This table collects elastic constant C12, mean nearest-neighbour distance, density and elastic constant C11 for 17 crystals that contain nickel, all obtained from PET-OMat-S calculations in UPET.

\begin{tabular}{lrrrr}
\hline
crystal & C12 (GPa) & mean nearest-neighbour distance (Å) & density (g/cm³) & C11 (GPa) \\
\hline
Ni2HgSe3 (P-3m1) & 34 & 2.43 & 7.752 & 90 \\
SrLaNi2S6 (Fm-3m) & 62 & 2.47 & 4.686 & 126 \\
LaNiPtSi2 (I4mm) & 68 & 2.53 & 8.453 & 192 \\
NiRhBiAs (P3m1) & 95 & 2.57 & 10.191 & 141 \\
InNi2Sn (Heusler) & 101 & 2.74 & 9.236 & 138 \\
FeNi3 (Cu3Au type) & 123 & 2.50 & 8.747 & 238 \\
Ga2Ni6P (P-62m) & 126 & 2.31 & 8.213 & 253 \\
CoNi2Cu2 (R3m) & 127 & 2.48 & 9.042 & 314 \\
CoNiPdWSi8 (R3m) & 131 & 2.37 & 6.038 & 205 \\
FeCoNiPt (P4/mmm) & 133 & 2.51 & 12.348 & 280 \\
ZrNiRuSi2 (I-4m2) & 139 & 2.46 & 6.935 & 252 \\
FeCo3Ni3Ru (P-4m2) & 140 & 2.51 & 9.316 & 236 \\
Co2NiCu (R-3m) & 140 & 2.48 & 9.013 & 332 \\
FeNi3CuPt3 (P-4m2) & 161 & 2.59 & 14.109 & 246 \\
Mn4Ni5Pt (P4/mmm) & 194 & 2.50 & 9.453 & 183 \\
Co3Ni5Si2Ge2 (P3m1) & 214 & 2.34 & 8.250 & 312 \\
NiMo2 (I4/mmm) & 226 & 2.66 & 9.726 & 289 \\
\hline
\end{tabular}

Sorting by density shows a tendency: a higher density is usually paired with a larger mean nearest-neighbour distance. FeCoNiPt departs from the tendency relative to InNi2Sn: a higher density (12.348 g/cm³ against 9.236 g/cm³) with a smaller mean nearest-neighbour distance (2.51 Å against 2.74 Å). Of all entries, FeNi3CuPt3 has the highest density (14.109 g/cm³). The lowest belongs to SrLaNi2S6 (4.686 g/cm³).